This memo covers 16 point defects in crystals that contain tungsten. For each one the table gives the distance to the site's neighbours and density of states near the Fermi level, calculated with r2SCAN+D3(BJ) in VASP.

\begin{tabular}{lrrrr}
\hline
crystal & crystal structure & defect & mean distance to neighbours (Å) & DOS within 0.4 eV of the Fermi level (states/eV per atom) \\
\hline
NbWSe4 & P-6m2 & 6.25\% Bi & 3.010 & 0.318 \\
NbW2MoS8 & P-6m2 & 3.12\% Sb & 2.921 & 0.158 \\
NbWTe2Se2 & P-6m2 & 12.5\% Sb & 2.895 & 0.379 \\
NbWSe2S2 & P-6m2 & Sb-doped, cell of 24 atoms & 2.886 & 0.377 \\
W3MoTe8 & Pm & 6.25\% Br & 2.797 & 0.245 \\
W3MoTe6S2 & Pm & 8.33\% Cl & 2.706 & 0.217 \\
TaWTeS3 & P3m1 & Sb-doped, cell of 24 atoms & 2.628 & 0.266 \\
W2Te3S & Pm & 25\% Sb & 2.589 & 0.370 \\
TiWMoS6 & P3m1 & 16.7\% As & 2.554 & 0.474 \\
TaWSe4 & P-3m1 & As-doped, cell of 36 atoms & 2.553 & 0.347 \\
WMo3Te8 & Pm & Se-doped, cell of 24 atoms & 2.525 & 0.273 \\
Ta2WMoS8 & Pmm2 & 6.25\% Cl & 2.509 & 0.307 \\
Ta2W2TeS7 & P3m1 & P-doped, cell of 36 atoms & 2.443 & 0.339 \\
ReWMo2S8 & Pmm2 & 6.25\% P & 2.427 & 0.254 \\
NbReW2S8 & Pmm2 & Mo-doped, cell of 24 atoms & 2.412 & 0.324 \\
TaWS4 & P-6m2 & V-doped, cell of 24 atoms & 2.376 & 0.439 \\
\hline
\end{tabular}

Of all entries, TiWMoS6 with 16.7% As shows the highest density of states near the Fermi level (0.474 states/eV per atom), while NbW2MoS8 with 3.12% Sb shows the lowest density of states near the Fermi level (0.158 states/eV per atom). Knowing the density of states near the Fermi level of a crystal in this set tells me little about its distance to the site's neighbours.